The table below gives the estimated Vickers hardness and heat capacity at 300 K of 7 elemental crystals. All values come from PBEsol calculations carried out in Quantum ESPRESSO 7.5.

| crystal | estimated Vickers hardness (GPa) | isobaric heat capacity at 300 K (J/(K·mol of atoms)) |
|---|---|---|
| Ge (P6_3/mmc) | 6.96 | 23.20 |
| Ge (P4_2/mnm) | 5.21 | 23.27 |
| C (diamond) | 79.81 | 6.26 |
| Si (P6_3/mmc) | 9.16 | 20.00 |
| Ge (P4_32_12) | 7.21 | 23.51 |
| Ge (diamond) | 7.25 | 23.24 |
| Si (diamond) | 9.30 | 19.97 |

On the whole, the heat capacity at 300 K falls as the estimated Vickers hardness rises, although the trend admits exceptions. One exception concerns Ge (P4_32_12) and Ge (P6_3/mmc): Ge (P4_32_12) has the higher estimated Vickers hardness, 7.21 GPa compared with 6.96 GPa, but its heat capacity at 300 K, 23.51 J/(K·mol of atoms), is higher than the 23.20 J/(K·mol of atoms) of Ge (P6_3/mmc). A mean estimated Vickers hardness of 6.66 GPa characterizes the 4 crystals that contain germanium, compared with 32.76 GPa for the others. For the estimated Vickers hardness, C marks the upper end of the table at 79.81 GPa, and Ge (P4_2/mnm) marks the lower end at 5.21 GPa.